## Crystals that contain nitrogen: minimum optical phonon frequency and Poisson's ratio

For 8 crystals that contain nitrogen, the minimum optical phonon frequency and Poisson's ratio were calculated with PET-OMat-S using UPET, and the results are collected in the table below.

| crystal | structure | min. optical phonon at Γ (cm⁻¹) | Poisson's ratio |
|---|---|---|---|
| Sc3GaN4 | P-43m | 201.5 | 0.3425 |
| TiVCrN3 | P-3m1 | 100.0 | 0.2789 |
| HfV2WN2 | P4mm | 99.2 | 0.2932 |
| HfNb4N5 | C2/m | 88.1 | 0.3099 |
| ZrHf5N6 | P-3m1 | 66.5 | 0.2713 |
| Al2InAs2N | Imm2 | 64.3 | 0.2969 |
| Y4Sc2InBN8 | Pm | 60.7 | 0.3016 |
| Al5InAs2N4 | Cm | 51.4 | 0.3257 |

The highest minimum optical phonon frequency in the table belongs to Sc3GaN4 (201.5 cm⁻¹). The lowest minimum optical phonon frequency belongs to Al5InAs2N4 (51.4 cm⁻¹). In this table the minimum optical phonon frequency and the Poisson's ratio vary without any obvious connection to one another. Splitting the table, the 3 entries that contain indium average 58.8 cm⁻¹ in minimum optical phonon frequency, compared with 111.1 cm⁻¹ for the others. These results do not establish that all the crystals listed can be made, and some of them exist only on paper.